# Crystals that contain indium: minimum optical phonon frequency and elastic constant C12

For 10 crystals that contain indium I ran r2SCAN+D3(BJ) calculations in the unnamed code. The table gives the resulting minimum optical phonon frequency and elastic constant C12.

| crystal | min. optical phonon at Γ (cm⁻¹) | C12 (GPa) |
|---|---|---|
| In4Se3S (P3m1) | 18 | 24 |
| InSbTeSe2 (R3m) | 42 | 34 |
| GaInCu2O4 (P-3m1) | 43 | 93 |
| ScInCu2O4 (P-3m1) | 44 | 79 |
| AlInCu2O4 (P-3m1) | 51 | 92 |
| Al3Ga2InP6 (P31m) | 88 | 60 |
| Sc3In2N5 (I4/mmm) | 113 | 82 |
| GaInN2 (R-3m) | 132 | 162 |
| YSc2InN4 (I4/mmm) | 138 | 104 |
| YInO3 (R32) | 140 | 144 |

The elastic constant C12 and the minimum optical phonon frequency tend to rise together in this table. GaInCu2O4 and Al3Ga2InP6 go against this. GaInCu2O4 has the higher elastic constant C12 (93 GPa against 60 GPa), yet its minimum optical phonon frequency is lower: 43 cm⁻¹ against 88 cm⁻¹. The 3 crystals that contain nitrogen have a mean minimum optical phonon frequency of 128 cm⁻¹. The others average 61 cm⁻¹.